The table lists the densities of states near the Fermi level of 8 crystals that contain gold, calculated with PBE in SIESTA. A relaxation with PBEsol provides the crystal structures used here. We obtain the mean atomic mass from the formula, not from the calculations.

```
crystal,DOS within 0.2 eV of the Fermi level (states/eV per atom),mean atomic mass (u)
CuAu (CsCl type),0.277,130.3
Ag2AuSn2 (Aea2),0.292,130.0
CsAuO2 (P6_3/mmc),0.440,90.5
Cu3Au (R-3m),0.290,96.9
InAu2 (P6_3/mmc),0.236,169.6
Al2Cu2Au3Sn2 (P3m1),0.312,112.2
Hf2CuAuSi4 (P-4m2),0.400,91.2
NiAuSn8 (C222),0.378,120.5
```

In most pairs of crystals, the one with the higher density of states near the Fermi level has the lower mean atomic mass. NiAuSn8 breaks the pattern relative to Cu3Au. Its density of states near the Fermi level is higher (0.378 states/eV per atom against 0.290 states/eV per atom), and still its mean atomic mass is higher (120.5 u against 96.9 u). InAu2 shows the lowest density of states near the Fermi level, 0.236 states/eV per atom, and CsAuO2 the highest, 0.440 states/eV per atom. Ag2AuSn2 and Cu3Au match closely in density of states near the Fermi level, 0.292 states/eV per atom against 0.290 states/eV per atom, but not in mean atomic mass, 130.0 u against 96.9 u.